**Crystals of space group Imm2 that contain arsenic: calculated Poisson's ratio, density of states near the Fermi level, band gap and Young's modulus**

We used VASP with PBEsol to calculate the Poisson's ratio, density of states near the Fermi level, band gap and Young's modulus of 7 crystals of space group Imm2 that contain arsenic, and the table summarizes what came out.

| crystal | Poisson's ratio | DOS within 0.2 eV of the Fermi level (states/eV per atom) | band gap (eV) | Young's modulus (GPa) |
|---|---|---|---|---|
| GaIn2Sb2As | 0.2842 | 0.479 | 0.000 | 62.9 |
| AlIn2AsN2 | 0.3110 | 0.038 | 0.000 | 123.8 |
| Ta2AsP | 0.2665 | 0.135 | 0.000 | 287.3 |
| Ga3AsN2 | 0.2663 | 0.055 | 0.000 | 177.9 |
| AlGa2AsN2 | 0.2681 | 0.069 | 0.000 | 177.9 |
| GaIn2AsN2 | 0.3104 | 0.165 | 0.000 | 122.2 |
| AlIn2As2N | 0.3371 | 0.093 | 0.000 | 78.5 |

- Across the table, the Young's modulus ranges from 62.9 GPa for GaIn2Sb2As to 287.3 GPa for Ta2AsP.
- The Poisson's ratio tends to run against the Young's modulus, being lower for most crystals whose Young's modulus is higher.
- A counterexample is AlIn2AsN2, whose Young's modulus (123.8 GPa) is higher than that of GaIn2Sb2As (62.9 GPa) but whose Poisson's ratio (0.3110) is higher than the value for GaIn2Sb2As (0.2842).
- Averaged over the 4 crystals that contain indium, the Young's modulus is 96.8 GPa, whereas the remaining crystals average 214.4 GPa.